# The lattice parameters a of crystals of space group Pmm2

The table below lists the lattice parameters a of 8 crystals of space group Pmm2, which we calculate with PBE+D3 in VASP 6.6.1. Unlike the other values, the mean atomic mass follows from the formula and requires no calculation.

```
crystal     a (Å)  mean atomic mass (u)
GaInSbAs   4.3258                    95
Zn4Te2SeS  4.1228                    78
CaMgAsI    4.5043                    67
Hg4Te2SeS  4.4679                   146
CdHgTeSe   4.5007                   130
MgHgTeSe   4.4776                   108
Cu6SnSb    4.2674                    78
ZnHgTeSe   4.2899                   118
```

The table shows no clear relation between the lattice parameter a and the mean atomic mass. Averaged over the 4 crystals that contain mercury, the lattice parameter a is 4.4340 Å, compared with 4.3051 Å for the rest. The lattice parameter a hardly separates Hg4Te2SeS (4.4679 Å) from MgHgTeSe (4.4776 Å), yet their mean atomic mass does: 146 u against 108 u. CaMgAsI has the largest lattice parameter a in the table, 4.5043 Å, and Zn4Te2SeS has the smallest, 4.1228 Å.